**Shear modulus and formation energy calculated for crystals of space group Amm2**

The 18 crystals of space group Amm2 in the table below were treated with MACE-MPA-0 in MACE, and their calculated shear modulus and formation energy are listed.

```json
[
  {"crystal": "Ga2FeAg", "shear modulus (GPa)": 23.77, "formation energy (eV/atom)": 0.08},
  {"crystal": "NiPd5Si3", "shear modulus (GPa)": 39.60, "formation energy (eV/atom)": -0.62},
  {"crystal": "Ta2Ag2P3Cl3", "shear modulus (GPa)": 25.24, "formation energy (eV/atom)": -0.42},
  {"crystal": "CoNi3Pd2", "shear modulus (GPa)": 83.97, "formation energy (eV/atom)": 0.03},
  {"crystal": "Ti2Co5Ir", "shear modulus (GPa)": 71.76, "formation energy (eV/atom)": -0.31},
  {"crystal": "VMnB2", "shear modulus (GPa)": 172.99, "formation energy (eV/atom)": -0.66},
  {"crystal": "La3Rh3SnSb2", "shear modulus (GPa)": 33.86, "formation energy (eV/atom)": -0.96},
  {"crystal": "Fe3Pd2Re3", "shear modulus (GPa)": 75.41, "formation energy (eV/atom)": 0.12},
  {"crystal": "NaBSe2", "shear modulus (GPa)": 10.75, "formation energy (eV/atom)": -0.46},
  {"crystal": "MnFe3Ni2B6", "shear modulus (GPa)": 141.77, "formation energy (eV/atom)": -0.33},
  {"crystal": "Pd3PtRu2Si3", "shear modulus (GPa)": 61.16, "formation energy (eV/atom)": -0.55},
  {"crystal": "Ni2Pd4Sn3", "shear modulus (GPa)": 36.33, "formation energy (eV/atom)": -0.37},
  {"crystal": "SrTi2PbO6", "shear modulus (GPa)": 40.86, "formation energy (eV/atom)": -2.89},
  {"crystal": "LiNi3Cu3Ge", "shear modulus (GPa)": 42.40, "formation energy (eV/atom)": -0.09},
  {"crystal": "TiTaAl4", "shear modulus (GPa)": 77.42, "formation energy (eV/atom)": -0.35},
  {"crystal": "Ni2Pd4Si3", "shear modulus (GPa)": 57.66, "formation energy (eV/atom)": -0.64},
  {"crystal": "Mn3Au3Sn2", "shear modulus (GPa)": 13.94, "formation energy (eV/atom)": 0.04},
  {"crystal": "Ge3Pb4C", "shear modulus (GPa)": 15.70, "formation energy (eV/atom)": 0.59}
]
```

Of the crystals considered, VMnB2 has the highest shear modulus, at 172.99 GPa, whereas NaBSe2, at 10.75 GPa, has the lowest. The shear modulus gives no useful indication of the formation energy for the crystals listed here. The 3 crystals that contain manganese have a mean shear modulus of 109.57 GPa, compared with 46.39 GPa for the remainder. Whether all of these crystals can be prepared is not something the present calculations can decide, and several exist only on paper.